Listed below are 9 crystals that contain selenium together with their bulk modulus and shear modulus. These quantities were computed at the PET-MAD-S 1.6+D3(BJ) level, and UPET 0.3.1 was used for all calculations.

```
crystal   structure  bulk modulus (GPa)  shear modulus (GPa)
Hg4Se3S         P-1                22.1                   10
TiSe5          Cmcm                27.6                   14
In2TeSe        P3m1                27.0                   15
Bi4Te5Se        R3m                30.2                   16
GaInSe2      P6_3mc                30.3                   17
Ga4Te3Se      P-3m1                27.6                   18
Na8SeS3       Pm-3m                29.0                   19
Sb4Se3S3       C2/m                36.0                   20
HfSeS          P2/m                33.4                   23
```

Of all entries, Sb4Se3S3 shows the highest bulk modulus (36.0 GPa) and Hg4Se3S the lowest (22.1 GPa). On the whole, crystals with a higher bulk modulus are found to have a higher shear modulus. A deviation is observed for Bi4Te5Se compared with Ga4Te3Se. Its bulk modulus is higher (30.2 GPa against 27.6 GPa), but its shear modulus (16 GPa) is lower than that of Ga4Te3Se (18 GPa).